### Band gaps of crystals that contain oxygen

Band gaps, calculated with HSE06 in VASP, for 7 crystals that contain oxygen. Values are below. Crystal structures: relaxed with PBEsol first. The values here were calculated on those. Not computed: mean atomic mass. It is fixed by the formula.

| crystal | mean atomic mass (u) | band gap (eV) |
|---|---|---|
| SiO2 (Pnma) | 20 | 7.4 |
| Si2SnO6 (C2) | 30 | 5.2 |
| ZrTiO4 (C2/m) | 34 | 4.2 |
| HfGe2SnO8 (Cmmm) | 48 | 3.6 |
| Ta2O5 (Pmmn) | 63 | 3.6 |
| KNbO3 (Amm2) | 36 | 3.3 |
| Na2HfMoO6 (R3) | 42 | 3.1 |

- Band gap runs from 3.1 eV for Na2HfMoO6 up to 7.4 eV for SiO2.
- Where the mean atomic mass is higher, the band gap is mostly smaller.
- Ta2O5 and Na2HfMoO6 go against this. Mean atomic mass: 63 u for Ta2O5, 42 u for Na2HfMoO6. Band gap: 3.6 eV for Ta2O5, 3.1 eV for Na2HfMoO6. So Ta2O5 has the higher mean atomic mass but the larger band gap.